**Results for point defects in crystals that contain gallium: distance to the site's neighbours and change in volume per atom**

For 12 point defects in crystals that contain gallium, the distance to the site's neighbours and change in volume per atom were calculated with PBEsol, using the unnamed code, and are collected in the table below.

| crystal | crystal structure | defect | mean distance to neighbours (Å) | change in volume (%) |
|---|---|---|---|---|
| Ga2Mo2C | P6_3/mmc | 25% V | 2.014 | -2.66 |
| GdMgGa | P-62m | 11.1% Si | 2.979 | -0.64 |
| Zr2Ga | I4/mcm | 12.5% Ge | 2.813 | -0.17 |
| Ga6Sb5As | Cm | Si-doped, cell of 36 atoms | 2.626 | 0.30 |
| NbGaO4 | C2/m | 16.7% Zn | 2.046 | 0.60 |
| GaAlSb2 | P3m1 | Sn-doped, cell of 48 atoms | 2.828 | 1.51 |
| GaCuTe2 | I-42d | 25% Ge | 2.748 | 1.61 |
| AgGaS2 | I-42d | In-doped, cell of 32 atoms | 2.461 | 1.64 |
| GaCd2AgTe4 | I-42m | Sn-doped, cell of 32 atoms | 2.895 | 2.07 |
| Ga2InAs3 | Cm | Te-doped, +0.8% biaxial strain in the (10-10) plane, cell of 24 atoms | 2.716 | 2.20 |
| AlGa3O6 | Cm | 16.7% N | 2.014 | 2.32 |
| Ga6PN5 | Cm | Se-doped, cell of 24 atoms | 2.400 | 6.73 |

Comparing the distance to the site's neighbours with the change in volume per atom, no clear pattern appears in these data.